This table gives the substitution energy, change in volume per atom and distance to the site's neighbours of 14 point defects in crystals that contain silicon, as obtained from PET-OMat-S calculations carried out in UPET.

| crystal | crystal structure | defect | substitution energy (eV) | change in volume (%) | mean distance to neighbours (Å) |
|---|---|---|---|---|---|
| CaSi2 | R-3m | As-doped, cell of 24 atoms | 0.158 | 1.119 | 2.48 |
| Ta2NbSi6 | C222 | Zr-doped, cell of 36 atoms | 0.203 | 0.996 | 2.75 |
| Si9Ge | I-4 | B-doped, cell of 30 atoms | 0.432 | -2.820 | 2.07 |
| Si5GeC4 | Imm2 | Ga-doped, cell of 30 atoms | 0.618 | 0.979 | 2.03 |
| HfCoNiSi2 | I-4m2 | As-doped, cell of 25 atoms | 0.719 | 0.811 | 2.33 |
| ZrSi2 | Fddd | Ni-doped, cell of 36 atoms | 1.009 | -0.313 | 2.96 |
| Ti10Si3Ge3 | P-62m | Al-doped, cell of 32 atoms | 1.358 | 0.799 | 2.78 |
| NiPtSi2 | Pmn2_1 | Al-doped, cell of 32 atoms | 1.400 | 1.714 | 2.68 |
| Si3N4 | P31c | V-doped, cell of 28 atoms | 1.817 | 1.958 | 1.88 |
| NiSi2 | fluorite | Au-doped, cell of 24 atoms | 2.344 | 4.208 | 2.53 |
| TiSiC2 | P3m1 | Bi-doped, cell of 48 atoms | 3.057 | 2.502 | 2.26 |
| Si2GeN4 | P2_1/m | S-doped, cell of 28 atoms | 3.565 | 3.599 | 2.14 |
| SiGeSnN4 | Pm | Bi-doped, cell of 28 atoms | 3.969 | 2.726 | 2.18 |
| SiGeO4 | Cmmm | B-doped, cell of 24 atoms | 4.879 | 2.148 | 2.00 |

The highest substitution energy in the table belongs to B-doped SiGeO4, with 4.879 eV, and the lowest substitution energy to As-doped CaSi2, with 0.158 eV. Looking down the table, one sees that the change in volume per atom mostly follows the substitution energy: crystals with a higher substitution energy usually have a larger change in volume per atom. The trend does not hold for Ni-doped ZrSi2 and As-doped CaSi2. Although Ni-doped ZrSi2 has the higher substitution energy of the two (1.009 eV against 0.158 eV), its change in volume per atom is smaller than that of As-doped CaSi2 (-0.313 % against 1.119 %). For the 3 crystals that contain nitrogen, the mean substitution energy comes to 3.117 eV. The other crystals give a mean of 1.471 eV.

The energies listed are for neutral defects, where atoms are exchanged with the pure elements.